Change in volume per atom, substitution energy and distance to the site's neighbours of magnesium-doped crystals

This table holds the change in volume per atom, substitution energy and distance to the site's neighbours that I calculated for 17 magnesium-doped crystals. The calculations were done with PET-MAD-S 1.6 in UPET 0.3.1.

```json
[
  {"crystal": "NaHF2", "crystal structure": "I4/mcm", "defect": "Mg-doped, cell of 32 atoms", "change in volume (%)": -1.944, "substitution energy (eV)": 1.2, "mean distance to neighbours (Å)": 2.20},
  {"crystal": "YInN2", "crystal structure": "P4/mmm", "defect": "Mg-doped, cell of 32 atoms", "change in volume (%)": -0.794, "substitution energy (eV)": -1.2, "mean distance to neighbours (Å)": 2.40},
  {"crystal": "InPd3", "crystal structure": "I4/mmm", "defect": "Mg-doped, cell of 32 atoms", "change in volume (%)": -0.533, "substitution energy (eV)": 0.2, "mean distance to neighbours (Å)": 2.82},
  {"crystal": "ScOs2", "crystal structure": "P6_3/mmc", "defect": "Mg-doped, cell of 36 atoms", "change in volume (%)": -0.207, "substitution energy (eV)": 1.6, "mean distance to neighbours (Å)": 3.07},
  {"crystal": "GeSb2Te4", "crystal structure": "R-3m", "defect": "Mg-doped, cell of 28 atoms", "change in volume (%)": -0.095, "substitution energy (eV)": -1.2, "mean distance to neighbours (Å)": 3.01},
  {"crystal": "Sc2C", "crystal structure": "CdI2 type", "defect": "Mg-doped, cell of 27 atoms", "change in volume (%)": -0.028, "substitution energy (eV)": 0.8, "mean distance to neighbours (Å)": 2.35},
  {"crystal": "ScAl2", "crystal structure": "cubic Laves", "defect": "Mg-doped, cell of 24 atoms", "change in volume (%)": 0.123, "substitution energy (eV)": 1.4, "mean distance to neighbours (Å)": 3.17},
  {"crystal": "AlN", "crystal structure": "rock salt", "defect": "Mg-doped, cell of 32 atoms", "change in volume (%)": 0.277, "substitution energy (eV)": 1.6, "mean distance to neighbours (Å)": 2.10},
  {"crystal": "Ba3SrS4", "crystal structure": "Pm-3m", "defect": "Mg-doped, cell of 32 atoms", "change in volume (%)": 0.312, "substitution energy (eV)": 2.7, "mean distance to neighbours (Å)": 3.12},
  {"crystal": "Ru", "crystal structure": "hcp", "defect": "Mg-doped, cell of 36 atoms", "change in volume (%)": 0.405, "substitution energy (eV)": 0.3, "mean distance to neighbours (Å)": 2.71},
  {"crystal": "Ga4In2Sb3P3", "crystal structure": "Pmm2", "defect": "Mg-doped, cell of 24 atoms", "change in volume (%)": 0.449, "substitution energy (eV)": 0.2, "mean distance to neighbours (Å)": 2.71},
  {"crystal": "LiInAg2", "crystal structure": "Heusler", "defect": "Mg-doped, cell of 32 atoms", "change in volume (%)": 0.686, "substitution energy (eV)": -0.1, "mean distance to neighbours (Å)": 2.94},
  {"crystal": "Zn2Ag3", "crystal structure": "R-3m", "defect": "Mg-doped, cell of 35 atoms", "change in volume (%)": 0.745, "substitution energy (eV)": -0.3, "mean distance to neighbours (Å)": 2.86},
  {"crystal": "AlGa2In5Sb8", "crystal structure": "Amm2", "defect": "Mg-doped, cell of 32 atoms", "change in volume (%)": 0.889, "substitution energy (eV)": -0.2, "mean distance to neighbours (Å)": 2.78},
  {"crystal": "AlGa2AsN2", "crystal structure": "P3m1", "defect": "Mg-doped, cell of 24 atoms", "change in volume (%)": 1.121, "substitution energy (eV)": -0.1, "mean distance to neighbours (Å)": 2.11},
  {"crystal": "Al2AsP", "crystal structure": "R3m", "defect": "Mg-doped, cell of 28 atoms", "change in volume (%)": 1.171, "substitution energy (eV)": 0.7, "mean distance to neighbours (Å)": 2.53},
  {"crystal": "Ga3AlN4", "crystal structure": "P-43m", "defect": "Mg-doped, cell of 32 atoms", "change in volume (%)": 1.572, "substitution energy (eV)": 2.7, "mean distance to neighbours (Å)": 2.05}
]
```

No clear connection between the change in volume per atom and the distance to the site's neighbours shows up in these results. The largest distance to the site's neighbours in the table belongs to Mg-doped ScAl2 (3.17 Å), the smallest to Mg-doped Ga3AlN4 (2.05 Å). Averaged over the 4 crystals that contain nitrogen, the distance to the site's neighbours is 2.17 Å, against 2.79 Å for the remaining ones. The pure elements serve as the source and sink of exchanged atoms, and the defects are neutral.